Crystals of space group I4mm that contain cadmium: calculated density of states near the Fermi level and lattice parameter a

Below are 7 crystals of space group I4mm that contain cadmium. Their density of states near the Fermi level and lattice parameter a come from PBEsol calculations carried out in the unnamed plane-wave code.

| crystal | DOS within 0.2 eV of the Fermi level (states/eV per atom) | a (Å) |
|---|---|---|
| TiVCd | 1.03 | 2.7118 |
| ScVCd | 0.77 | 2.8355 |
| HfVCd | 0.99 | 2.8575 |
| LuVCd | 1.00 | 3.5616 |
| SrCdRuO4 | 0.45 | 3.7802 |
| SrCdOsO4 | 0.38 | 3.7904 |
| CdIrSi3 | 0.38 | 3.8628 |

CdIrSi3 has the largest lattice parameter a in the table, 3.8628 Å, and TiVCd the smallest, 2.7118 Å. Comparing any two crystals, the one with the higher density of states near the Fermi level usually has the smaller lattice parameter a. For LuVCd and ScVCd, the density of states near the Fermi level is 1.00 states/eV per atom and 0.77 states/eV per atom, and the lattice parameter a is 3.5616 Å and 2.8355 Å. Here the crystal with the higher density of states near the Fermi level has the larger lattice parameter a, against the tendency.